## Lattice parameter a, Poisson's ratio and longitudinal speed of sound for crystals of space group Pmm2 that contain nitrogen

We calculated the lattice parameter a, Poisson's ratio and longitudinal speed of sound of 8 crystals of space group Pmm2 that contain nitrogen. The method was MACE-MPA-0, and the program was MACE 0.3.16. The results are in the table.

```
crystal,a (Å),Poisson's ratio,longitudinal speed of sound (km/s)
Nb7MoN8,3.030,0.2898,7.733
TaMoN2,2.884,0.3322,7.215
GaIn5N6,3.507,0.3096,5.356
HfNb2VN4,3.024,0.2751,6.802
TiMoN2,2.781,0.3267,8.890
In4SbAsN2,3.847,0.3863,3.805
TaWCN,2.856,0.3264,5.989
WMoN2,2.818,0.2937,7.451
```

We saw a tendency in the table. Where the lattice parameter a was larger, the longitudinal speed of sound was mostly lower. The tendency failed for Nb7MoN8 and TaWCN. Nb7MoN8 had a larger lattice parameter a (3.030 Å against 2.856 Å). But its longitudinal speed of sound of 7.733 km/s was higher than the 5.989 km/s of TaWCN.